For 8 crystals that contain oxygen, formation energy, mean nearest-neighbour distance and density were calculated with MACE 0.3.16 at the MACE-MPA-0 level, and the results are collected below. The column of mean atomic masses follows from each formula and needs no calculation.

| crystal | formation energy (eV/atom) | mean nearest-neighbour distance (Å) | density (g/cm³) | mean atomic mass (u) |
|---|---|---|---|---|
| TlBiSeO (C2/m) | -0.6997 | 2.6702 | 8.5 | 127.08 |
| LuScTa2O8 (P2) | -3.4181 | 1.9738 | 8.0 | 59.15 |
| KZr2BiO6 (I-42m) | -2.6735 | 2.2219 | 6.1 | 52.65 |
| ZrHf2GeO8 (C222) | -3.1343 | 1.9979 | 6.6 | 54.07 |
| Ba3ZrHfO7 (I4mm) | -3.3327 | 2.2777 | 6.7 | 66.14 |
| Sc2O3 (R3m) | -3.5686 | 2.0692 | 3.6 | 27.58 |
| ZrTiSn2O6 (P4/mmm) | -2.3660 | 2.1447 | 5.8 | 47.25 |
| SrCaRu2O6 (P4/nbm) | -1.9127 | 2.0915 | 5.8 | 42.58 |

At 8.5 g/cm³, the density of TlBiSeO is the highest in the set, while Sc2O3 comes lowest with 3.6 g/cm³. Crystals with a higher mean atomic mass mostly have a higher density as well, though not in every case. Against this trend, Ba3ZrHfO7 has a higher mean atomic mass than LuScTa2O8 (66.14 u and 59.15 u), but its density of 6.7 g/cm³ is lower than the 8.0 g/cm³ of LuScTa2O8. Although its atoms are heavier, Ba3ZrHfO7 is the less dense of the two, because they take up more room: 16.5 Å³ per atom against 12.3 Å³ for LuScTa2O8. Density is mean atomic mass over volume per atom, so this accounts for the difference.